Point defects in crystals that contain tin: maximum gap near the Fermi level and maximum atomic spin moment

The table below lists 8 point defects in crystals that contain tin. For each crystal it gives the maximum gap near the Fermi level and maximum atomic spin moment. All values were calculated with mBJ in VASP 6.6.1. Keep in mind how the structures were prepared. They were relaxed earlier with r2SCAN.

```
crystal,crystal structure,defect,max. gap near the Fermi level (eV),max. spin moment of an atom (μB)
SnSiO4,Cmmm,6.25% N,3.7,0.7
Sr2ZrSnO6,I4/m,16.7% N,2.8,0.7
Si3Sn3N8,Pm,"Al-doped, cell of 28 atoms",1.7,0.4
Sn3N4,Fd-3m,"Ga-doped, cell of 28 atoms",1.3,0.1
MgSnP2,I-42d,"Mg vacancy, cell of 31 atoms",1.2,0.2
Mg2Sn3O8,P6_3mc,"Au-doped, cell of 26 atoms",0.8,0.6
Ge2SnN4,Cc,25% Fe,0.6,3.6
SiSn6O8,F-43m,"Bi-doped, cell of 30 atoms",0.4,0.5
```

Let us start with the maximum gap near the Fermi level. SnSiO4 with 6.25% N has the largest maximum gap near the Fermi level in the table, at 3.7 eV. Bi-doped SiSn6O8 has the smallest, at 0.4 eV. The maximum atomic spin moment and the maximum gap near the Fermi level do not follow each other in any clear way. Knowing one does not tell you the other in this table.